Calculated band gaps of crystals of space group R32

The table gives band gaps for 7 crystals of space group R32, calculated with TPSS in VASP. The structures had been relaxed beforehand with r2SCAN. Unlike the other columns, mean atomic mass follows from the formula alone.

```
crystal,mean atomic mass (u),band gap (eV)
SrHfAl2O6,41.6,3.91
SrZrAl2O6,32.9,3.65
ZrAl2PbO6,44.8,2.16
SrTiAl2O6,28.5,1.90
Au5Sn,183.9,0.00
Al2SnPbO6,47.6,0.00
TaW2N3,98.4,0.00
```

On the whole, the band gap is smaller where the mean atomic mass is higher. SrHfAl2O6 and SrTiAl2O6 are an exception. The mean atomic mass of SrHfAl2O6, 41.6 u, exceeds that of SrTiAl2O6, 28.5 u, yet the band gap of SrHfAl2O6 is larger: 3.91 eV against 1.90 eV. SrTiAl2O6 1.90 eV, SrZrAl2O6 3.65 eV, SrHfAl2O6 3.91 eV: with one element going down the group, the band gap increases each time.